**Crystals that contain sulfur and their band gaps**

The table below holds 12 crystals that contain sulfur. Its columns give the band gaps. The values come from calculations with r2SCAN+rVV10 in VASP 6.6.1. Structure relaxation was done separately, with PBE+D3(BJ). Note the difference in origin: the mean atomic mass is set by the formula, while the other values are calculated.

```
crystal       structure  mean atomic mass (u)  band gap (eV)
TaW3SeS7           P3m1                  86.3           0.00
V2Pt2Se7S          P3m1                  89.7           0.00
TiMoTe2S2          P3m1                  77.2           0.00
VSeS              P-3m1                  54.0           0.00
WTeS               P3m1                 114.5           0.00
HfPtSe3S           P3m1                 107.1           0.18
Mo4Te3S5             Pm                  77.2           0.27
HfTiSn3Se5S5       P3m1                  75.8           0.29
ZrSn3SeS7          P3m1                  62.6           0.65
WMoTe3S              Cm                 115.8           0.67
ZrHfSe2S2          P3m1                  82.0           0.74
W3MoSe2S6          Imm2                  83.1           0.90
```

There is no clear tendency linking the band gap to the mean atomic mass here.

These results do not tell us which crystals can be made. Some of the crystals exist only on paper.